### Calculated electron affinity and band gap of films with (11-20) faces

This table collects the electron affinity and band gap of 9 films with (11-20) faces. The values come from PBEsol calculations carried out in the unnamed plane-wave code.

| crystal | crystal structure | film | electron affinity (eV) | band gap (eV) |
|---|---|---|---|---|
| In5As3P2(11-20) | R3m | 6.4 Å | 4.592 | 0.44 |
| Li2SnN2(11-20) | P-3m1 | 4.9 Å | 3.801 | 0.51 |
| GaAlP2(11-20) | R3m | 11.6 Å | 4.465 | 1.07 |
| GeSn(11-20) | P3m1 | 4.3 Å, H-capped | 3.463 | 1.45 |
| MgTe(11-20) | NiAs type | 8.4 Å | 4.224 | 1.56 |
| Zn5Te2Se2S(11-20) | R3m | 6.1 Å | 3.736 | 1.76 |
| Si3Ge(11-20) | R3m | 3.9 Å, H-capped | 2.970 | 2.05 |
| CdTe(11-20) | wurtzite | 4.6 Å | 3.279 | 2.29 |
| Si2GeSn(11-20) | P3m1 | 4.0 Å, H-capped | 2.949 | 2.47 |

- Crystals with a larger electron affinity tend to have a smaller band gap.
- An exception is GaAlP2(11-20). With a larger electron affinity than Li2SnN2(11-20) (4.465 eV and 3.801 eV), it has the larger band gap (1.07 eV and 0.51 eV).
- The electron affinity hardly separates Li2SnN2(11-20) (3.801 eV) from Zn5Te2Se2S(11-20) (3.736 eV). Their band gaps, 0.51 eV and 1.76 eV, differ distinctly.